## Distance to the site's neighbours and change in volume per atom of niobium-doped crystals that contain sulfur

Below are 8 niobium-doped crystals that contain sulfur. For each, the table gives distance to the site's neighbours and change in volume per atom, calculated with MACE-MPA-0+D3(BJ) in MACE 0.3.16.

```
crystal,crystal structure,defect,mean distance to neighbours (Å),change in volume (%)
ZrSn2Se2S4,P3m1,"Nb-doped, cell of 36 atoms",2.567,-0.40
Hf2SeS3,P3m1,"Nb-doped, −1.5% biaxial strain in the (0001) plane, cell of 24 atoms",2.510,0.30
WMoSe2S2,P-3m1,"Nb-doped, cell of 36 atoms",2.510,0.48
WSeS,P-6m2,"Nb-doped, cell of 24 atoms",2.463,1.08
MoSeS,P-6m2,"Nb-doped, cell of 24 atoms",2.456,0.08
WS2,P6_3/mmc,"Nb-doped, cell of 24 atoms",2.439,1.09
Mo2TeSeS2,P3m1,"Nb-doped, −3% biaxial strain in the (0001) plane, cell of 24 atoms",2.415,-0.18
ZnS,wurtzite,"Nb-doped, cell of 36 atoms",2.382,0.29
```

Knowing the change in volume per atom of a crystal here does not help predict its distance to the site's neighbours.